This table holds mean nearest-neighbour distance, formation energy and effective hole mass for 8 crystals of space group Cm. The values come from PBE calculations in VASP. The column for mean atomic mass is derived from the formula alone.

| crystal | mean nearest-neighbour distance (Å) | formation energy (eV/atom) | mean atomic mass (u) | hole mass (mₑ) |
|---|---|---|---|---|
| GaInBN3 | 1.778 | -0.10 | 39.6 | 0.48 |
| In2Sb2Te5Se | 2.874 | -0.20 | 119.0 | 0.42 |
| AlGa4As4P | 2.446 | -0.38 | 63.7 | 0.11 |
| ScGa3In2N6 | 2.026 | -0.42 | 47.3 | 0.46 |
| Cd6Te3Se2S | 2.698 | -0.52 | 103.9 | 0.14 |
| Zn4TeSe3 | 2.503 | -0.63 | 78.3 | 0.21 |
| Zn3SeS2 | 2.380 | -0.76 | 56.5 | 0.39 |
| Zr4SN4O | 2.100 | -1.82 | 46.9 | 0.78 |

The mean atomic mass tends to be lower where the effective hole mass is larger. One exception: In2Sb2Te5Se has a larger effective hole mass than AlGa4As4P (0.42 mₑ against 0.11 mₑ), while its mean atomic mass is higher (119.0 u against 63.7 u). The largest effective hole mass belongs to Zr4SN4O, the smallest to AlGa4As4P.